Densities of states near the Fermi level for a set of crystals that contain titanium

Listed are 11 crystals that contain titanium together with their densities of states near the Fermi level. The numbers come from calculations with RPBE, run in VASP. Structures were relaxed with PBEsol first, and the properties were then calculated on those fixed structures with a different method. Keep in mind that the mean atomic mass is simply worked out from the formula and is not an output of the calculations.

| crystal | structure | mean atomic mass (u) | DOS within 0.2 eV of the Fermi level (states/eV per atom) |
|---|---|---|---|
| Ti5CN4 | R-3m | 30.74 | 0.384 |
| Ti2SiC | Pmc2_1 | 33.96 | 0.257 |
| BaTi3O6 | R32 | 37.69 | 0.529 |
| ZrTiN2 | Pmmn | 41.78 | 0.380 |
| ZrTiS2 | P4mm | 50.80 | 0.768 |
| TiMoN | I-4m2 | 52.61 | 0.543 |
| HfTiSi4 | Amm2 | 56.45 | 0.225 |
| TiTaNbC3 | I4mm | 59.63 | 0.325 |
| HfTiSi3Ge | C2 | 63.87 | 0.333 |
| TiVGe4 | F222 | 64.89 | 0.420 |
| TiCoMo | Ima2 | 67.58 | 1.035 |

- The density of states near the Fermi level spans a range from 0.225 states/eV per atom for HfTiSi4 up to 1.035 states/eV per atom for TiCoMo, which mark the lowest and highest values in the set.
- Within this table, the density of states near the Fermi level and the mean atomic mass look unrelated.
- The 3 crystals that contain silicon have a mean density of states near the Fermi level of 0.272 states/eV per atom. The others average 0.548 states/eV per atom.